Here are 14 crystals of space group P4/mmm, each with its formation energy, c-axis Drude plasma energy and volume per atom as calculated by r2SCAN. The calculations were run in the unnamed code.

```
crystal	formation energy (eV/atom)	c-axis Drude plasma energy (eV)	volume per atom (Å³)
TaCo2Cu	-0.0234	2.7	12.0
AlRu2Mo3	-0.0372	3.5	14.7
Zn3Ni	-0.1189	7.7	12.8
TaMo3	-0.1317	7.5	16.2
TiNb2Al	-0.1360	4.5	17.0
In2Au	-0.1753	6.4	23.2
Ti3Ni2Mo	-0.2847	3.8	14.2
Ti2AlW	-0.3038	3.4	16.1
CoNiSi4	-0.4321	5.5	12.6
Ti2RuMo	-0.4461	6.2	15.0
HfTiSi2	-0.4998	2.2	17.9
AlCuRh2	-0.5655	5.3	12.9
Ti3Ru2Mo	-0.5806	4.7	14.8
Al2RhRu	-0.9810	5.9	13.2
```

The formation energy does not appear to follow the c-axis Drude plasma energy in any clear way for this set of crystals. The highest c-axis Drude plasma energy belongs to Zn3Ni (7.7 eV), while HfTiSi2 has the lowest (2.2 eV).